This screening covers 12 crystals that contain zinc. For each crystal, the Debye temperature and Young's modulus were computed at the LDA level using the unnamed code.

```
crystal        structure  elastic Debye temperature (K)  Young's modulus (GPa)
Zn2Ge       antifluorite                          196.3                   42.0
ZnCdTe2            P-4m2                          194.3                   52.2
Zn3CdTe4           P-43m                          211.5                   59.0
ZnTe         zinc blende                          232.7                   67.9
ZnCdO2              P3m1                          277.6                   70.2
Zn2HgSeS2             Cm                          254.3                   73.3
Zn5CdTe6            C222                          234.9                   73.6
Zn6TeSe3S2          P3m1                          289.2                   80.9
Zn4TeSe2S          I-42m                          283.5                   81.4
MgZnIn4O8          F-43m                          449.5                  167.0
Zn6SnO8            Fm-3m                          472.1                  173.2
MgZnAl4O8          F-43m                          799.0                  274.2
```

There is a tendency for Young's modulus and Debye temperature to move in the same direction. Crystals with a higher Young's modulus mostly show a higher Debye temperature. An example against the trend is Zn5CdTe6. Its Young's modulus of 73.6 GPa exceeds the 70.2 GPa of ZnCdO2. Its Debye temperature of 234.9 K is nonetheless lower than that of ZnCdO2, which is 277.6 K.